### Calculated degree of spin polarisation near the Fermi level and maximum atomic spin moment of crystals that contain iron

For 11 crystals that contain iron, the table lists degree of spin polarisation near the Fermi level and maximum atomic spin moment. These are calculated values, obtained with PBEsol in SIESTA. I should mention that the crystal structures were relaxed beforehand with LDA, not with the method used here. Just to be clear, the mean atomic masses are not computed results but are simply derived from the formulae.

```
crystal     structure  degree of spin polarisation (%)  mean atomic mass (u)  max. spin moment of an atom (μB)
La2ScFeO6      P4/mmm                             75.6                 47.46                              2.14
Fe3Co2Pd2         R3m                             67.2                 71.18                              2.69
MnFe2Si       Heusler                             97.3                 48.68                              2.27
YFe2CoH6         Amm2                             43.4                 26.56                              2.08
FeRh             Cmmm                             22.2                 79.38                              2.86
Fe3CoNiPd        Amm2                             42.8                 65.26                              2.69
CrFeNi4Pt2       Pmmm                             15.0                 91.60                              3.06
Ba2FeCoO6       Fm-3m                             58.7                 48.54                              2.62
Ca2FeCoO6       Fm-3m                             60.3                 29.09                              2.56
FeCo5Pd2         P3m1                             54.5                 70.42                              2.61
MnFeNi6        P4/mmm                             27.4                 57.87                              3.17
```

The table suggests that the maximum atomic spin moment tends to be larger in crystals whose mean atomic mass is higher, at least as a rule. Fe3Co2Pd2 goes against this: its mean atomic mass is higher than that of MnFeNi6 (71.18 u against 57.87 u), yet its maximum atomic spin moment is smaller (2.69 μB against 3.17 μB). Averaged over the 3 crystals that contain nickel, the maximum atomic spin moment is 2.97 μB. For the others it is 2.48 μB.